Listed below are 9 sheets that contain selenium together with their effective hole mass, band gap and ionisation energy, as calculated with r2SCAN+rVV10 in VASP. The geometries used here come from an earlier relaxation with r2SCAN+D3(BJ).

| crystal | form | hole mass (mₑ) | band gap (eV) | ionisation energy (eV) |
|---|---|---|---|---|
| ZrHfSe4 | 2 layers | 0.20 | 0.79 | 5.928 |
| HfSeS | single layer | 0.22 | 1.02 | 6.186 |
| Hf2Sn2Se5S3 | single layer | 0.34 | 1.21 | 6.359 |
| W2SeS3 | single layer | 0.41 | 1.90 | 5.743 |
| WSeS | single layer | 0.41 | 1.83 | 5.598 |
| Mo2SeS3 | 2 layers | 0.95 | 1.17 | 5.239 |
| AgSbP2Se6 | 2 layers | 1.01 | 1.44 | 5.562 |
| In2TeSe | 2 layers | 2.31 | 1.32 | 5.556 |
| Ga2SeS | single layer | 3.15 | 2.66 | 6.210 |

The effective hole mass is largest for Ga2SeS (3.15 mₑ) and smallest for ZrHfSe4 (0.20 mₑ). On the whole, the effective hole mass is larger in crystals whose band gap is larger, although not in every case. A counterexample is provided by W2SeS3 and In2TeSe. With a band gap of 1.90 eV, W2SeS3 lies above In2TeSe at 1.32 eV, but its effective hole mass, at 0.41 mₑ, is smaller than the 2.31 mₑ found for In2TeSe. If we separate out the 3 crystals that contain hafnium, their mean effective hole mass comes to 0.25 mₑ, while the rest average 1.37 mₑ.